## Data set on crystals of three elements: formation energy, density of states near the Fermi level and mean nearest-neighbour distance

For 12 crystals of three elements, the formation energy, density of states near the Fermi level and mean nearest-neighbour distance were computed with r2SCAN using the unnamed plane-wave code, and the results are collected in the following table. Mean atomic masses were derived from the formulas and are not outputs of the calculations.

```
crystal   structure  formation energy (eV/atom)  DOS within 0.2 eV of the Fermi level (states/eV per atom)  mean atomic mass (u)  mean nearest-neighbour distance (Å)
LaAlSi2       P-3m1                       −0.56                                                        0.3                 55.52                                 2.64
CaY6Ag        P-6m2                        0.14                                                        1.8                 85.17                                 3.48
Co2NiSi6      P-3m1                       −0.43                                                        0.2                 38.34                                 2.28
ScPd7As2     I4/mmm                       −0.62                                                        0.4                 93.97                                 2.57
ZnCuS2         P3m1                       −0.60                                                        0.5                 48.26                                 2.28
NbMoN2         P3m1                       −0.86                                                        0.3                 54.22                                 2.18
MgScZn2     Heusler                       −0.34                                                        0.3                 50.01                                 2.83
HfTiB2       Pmn2_1                       −0.81                                                        0.4                 61.99                                 2.13
YCu2Si2      I4/mmm                       −0.64                                                        0.2                 54.43                                 2.50
CoNi2Si6     I4/mmm                       −0.42                                                        0.1                 38.31                                 2.30
IrRuSi4      P4/mmm                       −0.38                                                        0.5                 67.61                                 2.44
V4C3O          Cmmm                       −0.97                                                        0.5                 31.98                                 2.03
```

- When the crystals are compared in pairs, the one with the larger mean nearest-neighbour distance usually also has the higher formation energy.
- A counterexample is YCu2Si2, whose mean nearest-neighbour distance (2.50 Å) is larger than that of Co2NiSi6 (2.28 Å) but whose formation energy (−0.64 eV/atom) is lower than the value for Co2NiSi6 (−0.43 eV/atom).
- The lowest formation energy was calculated for V4C3O, −0.97 eV/atom, whereas CaY6Ag reaches the highest formation energy in the set, 0.14 eV/atom.